# Crystals of space group P4/nmm compared by volume per atom, density and shortest interatomic distance

For this comparison I took 7 crystals of space group P4/nmm and calculated their volume per atom, density and shortest interatomic distance with PBE+D3(BJ), using the unnamed plane-wave code. I include the mean atomic mass for reference. It depends only on the formula.

```
crystal  volume per atom (Å³)  mean atomic mass (u)  density (g/cm³)  shortest distance (Å)
InBi                     29.4                 161.9             9.13                  3.147
PbO                      20.3                 111.6             9.12                  2.341
SnO                      17.5                  67.4             6.39                  2.241
Zr2C                     15.0                  64.8             7.20                  2.478
Hf2C                     14.7                 123.0            13.89                  2.448
Ta2C                     13.2                 124.6            15.71                  2.311
Re2B                     12.2                 127.7            17.36                  2.151
```

The density and the volume per atom largely move against each other: the higher the one, the smaller the other, as a rule. InBi and SnO break the pattern. With 9.13 g/cm³, InBi has the higher density (against 6.39 g/cm³ for SnO), while its volume per atom of 29.4 Å³ is larger than the 17.5 Å³ of SnO. At first sight it seems odd that InBi is the denser of the two, since its atoms take up more room than those of SnO. The explanation lies entirely in the mass: an average of 161.9 u per atom for InBi against 67.4 u for SnO. Because density is mean atomic mass over volume per atom, that difference outweighs the larger volume. Nearly equal densities need not mean similar volumes per atom. InBi has 9.13 g/cm³ and 29.4 Å³, PbO has 9.12 g/cm³ and 20.3 Å³.